Calculated formation energies, crystals that contain germanium

For 7 crystals that contain germanium I ran LDA calculations in VASP 6.6.1. The table gives the resulting formation energies. I took the mean atomic mass from the formula, not from the calculations.

| crystal | formation energy (eV/atom) | mean atomic mass (u) |
|---|---|---|
| SiGePb6O2 (P4/mmm) | -0.2555 | 137.59 |
| Ge7Pb (Pmm2) | 0.1157 | 89.45 |
| Ga2Cd3GeO8 (Cm) | -1.6963 | 48.38 |
| GeSnPb2C2 (P3m1) | 1.0555 | 104.96 |
| Zn2GeSnO6 (R3) | -1.9010 | 41.81 |
| TiGeO4 (Immm) | -2.6457 | 30.75 |
| Pt2SiGe (Pmc2_1) | -0.6056 | 122.72 |

GeSnPb2C2 has the highest formation energy in the table, 1.0555 eV/atom. TiGeO4 has the lowest, -2.6457 eV/atom. Crystals with a higher formation energy mostly have a higher mean atomic mass too.

Ge7Pb and Pt2SiGe go against this. Ge7Pb has the higher formation energy (0.1157 eV/atom against -0.6056 eV/atom), yet its mean atomic mass is lower: 89.45 u against 122.72 u. I also find GeSnPb2C2 and SiGePb6O2 out of line. With 1.0555 eV/atom for GeSnPb2C2 and -0.2555 eV/atom for SiGePb6O2, GeSnPb2C2 has the higher formation energy. Its mean atomic mass, 104.96 u, is still lower than that of SiGePb6O2, 137.59 u. I split the table: 3 crystals contain lead, with a mean formation energy of 0.3052 eV/atom. The rest have a mean of -1.7122 eV/atom.